# Crystals that contain carbon: formation energy, mean nearest-neighbour distance and density

For this exercise, 15 crystals that contain carbon were calculated with SevenNet-0 in SevenNet 0.13.0, and the table gives their formation energy, mean nearest-neighbour distance and density.

| crystal | structure | formation energy (eV/atom) | mean nearest-neighbour distance (Å) | density (g/cm³) |
|---|---|---|---|---|
| Hf2CN | P-3m1 | -1.345 | 2.29 | 13.1 |
| Hf6C5N | P-3m1 | -1.157 | 2.30 | 12.8 |
| Ta2VCN2 | P3m1 | -0.700 | 2.19 | 11.8 |
| Ta3Nb2C5 | C2/m | -0.602 | 2.23 | 11.6 |
| TaNbCN | P-6m2 | -0.578 | 2.24 | 10.9 |
| HfTa5Si3C3 | Cm | -0.549 | 2.27 | 11.7 |
| Nb8C7N | P-3m1 | -0.511 | 2.23 | 7.7 |
| Nb3RuCN2 | I4mm | -0.427 | 2.16 | 8.2 |
| NbVC2 | P4/mmm | -0.399 | 2.14 | 6.8 |
| NbMoSiC | P3m1 | -0.328 | 2.31 | 7.0 |
| Mg2Ag2CO | R3m | -0.232 | 2.26 | 5.1 |
| TaMoC2 | Imm2 | -0.175 | 2.23 | 11.2 |
| Mn2FeSnC | P4/mmm | -0.055 | 2.10 | 8.3 |
| ZrSi5Ge3C3 | P3m1 | 0.095 | 2.09 | 4.1 |
| TiSnPbC | P3m1 | 0.689 | 2.44 | 7.5 |

If we order the crystals by density, the formation energy mostly falls along the list. Not every pair follows this. Although TaMoC2 has a higher density than Nb8C7N (11.2 g/cm³ against 7.7 g/cm³), its formation energy is higher (-0.175 eV/atom against -0.511 eV/atom). Splitting the table helps: the 3 crystals that contain hafnium average -1.017 eV/atom in formation energy, while the others average -0.269 eV/atom.

Calculations of this kind do not tell us whether all of these crystals can be made. Some of them exist only on paper.